For 9 crystals of space group P3m1 we calculated the volume per atom, formation energy, elastic constant C33 and longitudinal speed of sound with SevenNet-l3i5 in SevenNet 0.13.0, and the results are in the table below.

```
crystal,volume per atom (Å³),formation energy (eV/atom),C33 (GPa),longitudinal speed of sound (km/s)
Ta2NbCN2,11.20,-0.79,717,6.633
MnFeNi,10.47,-0.01,494,6.330
HfWCN,11.12,-0.70,404,5.590
CoCuPt,12.83,0.03,364,5.064
HfMoC,14.32,-0.45,360,5.395
Al3CuIr,15.44,-0.63,283,5.322
Zn2Cd2SeS3,23.98,-0.67,108,4.148
SrAl2GaAs,24.07,-0.44,74,4.177
InCoAu2Bi,22.88,0.17,31,2.065
```

Ta2NbCN2 comes out with the highest longitudinal speed of sound, at 6.633 km/s, while InCoAu2Bi has the lowest longitudinal speed of sound, at 2.065 km/s. On the whole, the longitudinal speed of sound and the elastic constant C33 go up together: a higher longitudinal speed of sound tends to come with a higher elastic constant C33. HfMoC and CoCuPt do not follow this. The longitudinal speed of sound of HfMoC is higher (5.395 km/s versus 5.064 km/s), but its elastic constant C33 of 360 GPa is lower than the 364 GPa of CoCuPt. If we split the table, the 3 crystals that contain carbon average 5.873 km/s in longitudinal speed of sound, and the remaining ones 4.518 km/s.